**Computed density of states near the Fermi level and work function for films that contain germanium**

Let me start with what is in the table: 8 films that contain germanium and their density of states near the Fermi level and work function, each value from a VASP calculation with PBE. These calculations start from structures relaxed earlier with another method, namely PBEsol.

| crystal | crystal structure | film | DOS within 0.2 eV of the Fermi level (states/eV per atom) | work function (eV) |
|---|---|---|---|---|
| WGe2(110) | I4/mmm | 9.4 Å | 0.64 | 4.38 |
| Pd2SiGe(100) | Pmn2_1 | 3.5 Å | 0.46 | 4.64 |
| Ge3C(11-20) | R3m | 7.2 Å | 0.23 | 4.26 |
| NiGe(001) | Pnma | 11.5 Å | 0.46 | 4.36 |
| Ti2SiGe(010) | C2/m | 5.5 Å | 0.93 | 4.04 |
| ZrPtGe2(010) | Pmn2_1 | 12.4 Å | 0.42 | 3.73 |
| TiSiGe(100) | Fdd2 | 3.7 Å | 0.61 | 3.91 |
| W2Si3Ge(010) | Cmmm | 7.9 Å | 0.55 | 4.43 |

If we look down the work function column, Pd2SiGe(100) has the largest work function, 4.64 eV, while ZrPtGe2(010) has the smallest work function, 3.73 eV. Knowing the work function of one of these crystals wouldn't let us guess its density of states near the Fermi level with any confidence.